The values of maximum atomic spin moment and maximum gap near the Fermi level in this table are calculated, not measured. They come from PBE0 runs in VASP 6.6.1 for 12 point defects in crystals that contain titanium. All calculations start from structures that had been relaxed with PBEsol.

```
crystal,crystal structure,defect,max. spin moment of an atom (μB),max. gap near the Fermi level (eV)
TiO2,P4_2/mnm,"P-doped, cell of 24 atoms",0.377,2.56
HfTiO4,Pmc2_1,"In-doped, cell of 24 atoms",0.561,3.90
Cs2TiCl6,Fm-3m,"O-doped, cell of 36 atoms",0.390,3.04
BaSrTi2O6,Amm2,8.33% N,0.579,1.68
TiSiO4,F-43m,"Ti interstitial, cell of 25 atoms",1.699,3.27
TiSi3O8,Immm,"F-doped, cell of 36 atoms",0.558,3.00
TiSi5N8,Pm,"S-doped, cell of 28 atoms",0.633,2.67
ZrHf2TiO8,P-42m,"Li interstitial, cell of 25 atoms",0.466,3.65
MgTiB2O6,R-3,"B vacancy, cell of 39 atoms",0.657,2.37
Sr2HfTiO6,I4/m,16.7% N,0.574,1.96
Hf3TiO8,I-42m,"Ta-doped, cell of 24 atoms",0.447,3.86
TiSi3C4,Pmm2,"Si vacancy (site 2 of 2), cell of 31 atoms",0.384,1.88
```

These data show no clear trend of maximum gap near the Fermi level with maximum atomic spin moment.